### Results for crystals that contain germanium: transverse speed of sound, density and Young's modulus

Using PET-OMat-S in UPET, we calculate the transverse speed of sound, density and Young's modulus for each of 17 crystals that contain germanium. The table shows the values.

```json
[
  {"crystal": "HfSi3Ge2N8 (Cm)", "transverse speed of sound (km/s)": 5.06, "density (g/cm³)": 6.2, "Young's modulus (GPa)": 383.46},
  {"crystal": "NiPd3SiGe3 (Pm)", "transverse speed of sound (km/s)": 2.32, "density (g/cm³)": 8.3, "Young's modulus (GPa)": 120.53},
  {"crystal": "Ge6SnPbTe8 (Cm)", "transverse speed of sound (km/s)": 1.70, "density (g/cm³)": 6.2, "Young's modulus (GPa)": 44.65},
  {"crystal": "Co6Ni2SiGe3 (P3m1)", "transverse speed of sound (km/s)": 2.11, "density (g/cm³)": 8.7, "Young's modulus (GPa)": 108.84},
  {"crystal": "Si7Ge3Sn4 (Imm2)", "transverse speed of sound (km/s)": 2.96, "density (g/cm³)": 4.2, "Young's modulus (GPa)": 91.27},
  {"crystal": "Ca3SiGe5 (R3)", "transverse speed of sound (km/s)": 2.89, "density (g/cm³)": 4.1, "Young's modulus (GPa)": 83.31},
  {"crystal": "PtRuSiGe (Pm)", "transverse speed of sound (km/s)": 2.66, "density (g/cm³)": 10.9, "Young's modulus (GPa)": 201.27},
  {"crystal": "ZrCo6Si4Ge2 (P3m1)", "transverse speed of sound (km/s)": 3.99, "density (g/cm³)": 7.2, "Young's modulus (GPa)": 286.13},
  {"crystal": "TiMnRhGe (F-43m)", "transverse speed of sound (km/s)": 3.46, "density (g/cm³)": 8.6, "Young's modulus (GPa)": 262.14},
  {"crystal": "CoRuSiGe (Pm)", "transverse speed of sound (km/s)": 3.23, "density (g/cm³)": 8.0, "Young's modulus (GPa)": 216.98},
  {"crystal": "CoPt3Si2Ge2 (Pm)", "transverse speed of sound (km/s)": 2.30, "density (g/cm³)": 11.6, "Young's modulus (GPa)": 164.52},
  {"crystal": "AlGeAsSe (P4/mmm)", "transverse speed of sound (km/s)": 2.87, "density (g/cm³)": 5.2, "Young's modulus (GPa)": 106.11},
  {"crystal": "Ge7Sn3 (Imm2)", "transverse speed of sound (km/s)": 2.50, "density (g/cm³)": 5.2, "Young's modulus (GPa)": 79.91},
  {"crystal": "FeNi4GeO8 (F-43m)", "transverse speed of sound (km/s)": 3.30, "density (g/cm³)": 5.6, "Young's modulus (GPa)": 163.56},
  {"crystal": "Nb4GeC3 (P6_3/mmc)", "transverse speed of sound (km/s)": 4.21, "density (g/cm³)": 7.7, "Young's modulus (GPa)": 342.37},
  {"crystal": "Ni4PtSi2Ge (Pmm2)", "transverse speed of sound (km/s)": 2.18, "density (g/cm³)": 9.3, "Young's modulus (GPa)": 122.69},
  {"crystal": "Cr2Co2SiGe (P-3m1)", "transverse speed of sound (km/s)": 2.81, "density (g/cm³)": 7.5, "Young's modulus (GPa)": 159.71}
]
```

- We see Young's modulus and transverse speed of sound move together in most rows: a crystal with a higher Young's modulus usually has a higher transverse speed of sound.
- CoPt3Si2Ge2 and Si7Ge3Sn4 go against this tendency. The Young's modulus of CoPt3Si2Ge2 is higher (164.52 GPa against 91.27 GPa), yet its transverse speed of sound is lower (2.30 km/s against 2.96 km/s).
- Likewise, Ni4PtSi2Ge shows the higher Young's modulus (122.69 GPa, compared with 83.31 GPa for Ca3SiGe5), while its transverse speed of sound is lower: 2.18 km/s against 2.89 km/s for Ca3SiGe5.
- The transverse speed of sound is highest for HfSi3Ge2N8, at 5.06 km/s, and lowest for Ge6SnPbTe8, at 1.70 km/s.

The results say nothing about whether all of these crystals can be made. Some of them exist only on paper.